We look at 15 arsenic-doped crystals in this table. The columns hold the distance to the site's neighbours and change in volume per atom. Every value was calculated with tblite using GFN1-xTB.

```json
[
  {"crystal": "SiGe", "crystal structure": "R-3m", "defect": "As-doped, −1% biaxial strain in the (0001) plane, cell of 28 atoms", "mean distance to neighbours (Å)": 2.4743, "change in volume (%)": 0.1},
  {"crystal": "PtS", "crystal structure": "P4_2/mmc", "defect": "As-doped, −0.75% biaxial strain in the (001) plane, cell of 32 atoms", "mean distance to neighbours (Å)": 2.3760, "change in volume (%)": 0.4},
  {"crystal": "Si2GeSn", "crystal structure": "P-4m2", "defect": "As-doped, cell of 32 atoms", "mean distance to neighbours (Å)": 2.4399, "change in volume (%)": -1.8},
  {"crystal": "AlGaIn4P6", "crystal structure": "P3m1", "defect": "As-doped, cell of 36 atoms", "mean distance to neighbours (Å)": 2.5083, "change in volume (%)": 0.0},
  {"crystal": "Si2Ge3Sn", "crystal structure": "I-4m2", "defect": "As-doped, +1% biaxial strain in the (001) plane, cell of 30 atoms", "mean distance to neighbours (Å)": 2.5482, "change in volume (%)": 0.0},
  {"crystal": "Ge3Sn", "crystal structure": "R3m", "defect": "As-doped, cell of 28 atoms", "mean distance to neighbours (Å)": 2.6090, "change in volume (%)": 0.0},
  {"crystal": "Sn", "crystal structure": "diamond", "defect": "As-doped, cell of 32 atoms", "mean distance to neighbours (Å)": 2.6800, "change in volume (%)": -1.0},
  {"crystal": "InP", "crystal structure": "wurtzite", "defect": "As-doped, cell of 36 atoms", "mean distance to neighbours (Å)": 2.6335, "change in volume (%)": 0.2},
  {"crystal": "SiGeSn", "crystal structure": "P3m1", "defect": "As-doped, cell of 24 atoms", "mean distance to neighbours (Å)": 2.6067, "change in volume (%)": -1.1},
  {"crystal": "TiMoS4", "crystal structure": "P-6m2", "defect": "As-doped, cell of 24 atoms", "mean distance to neighbours (Å)": 2.6309, "change in volume (%)": -2.8},
  {"crystal": "GeSn", "crystal structure": "P3m1", "defect": "As-doped, cell of 24 atoms", "mean distance to neighbours (Å)": 2.6436, "change in volume (%)": 0.3},
  {"crystal": "Si3Ge3Sn2", "crystal structure": "P3m1", "defect": "As-doped, cell of 32 atoms", "mean distance to neighbours (Å)": 2.6038, "change in volume (%)": -0.4},
  {"crystal": "Si4Ge7Sn", "crystal structure": "P3m1", "defect": "As-doped, cell of 36 atoms", "mean distance to neighbours (Å)": 2.5541, "change in volume (%)": 0.2},
  {"crystal": "WSe2", "crystal structure": "P6_3/mmc", "defect": "As-doped, +2.4% biaxial strain in the (0001) plane, cell of 24 atoms", "mean distance to neighbours (Å)": 2.5306, "change in volume (%)": -2.5},
  {"crystal": "MoSeS", "crystal structure": "Cm", "defect": "As-doped, cell of 24 atoms", "mean distance to neighbours (Å)": 2.6092, "change in volume (%)": -2.7}
]
```

- For As-doped PtS the change in volume per atom is 0.4 %. No crystal in the table goes above that. For As-doped TiMoS4 it is −2.8 %, and none goes below.
- In this table, knowing the distance to the site's neighbours of a crystal tells you little about its change in volume per atom. The two are not clearly linked.
- In this table, 3 crystals contain sulfur. Their mean change in volume per atom is −1.7 %. The remaining crystals average −0.5 %.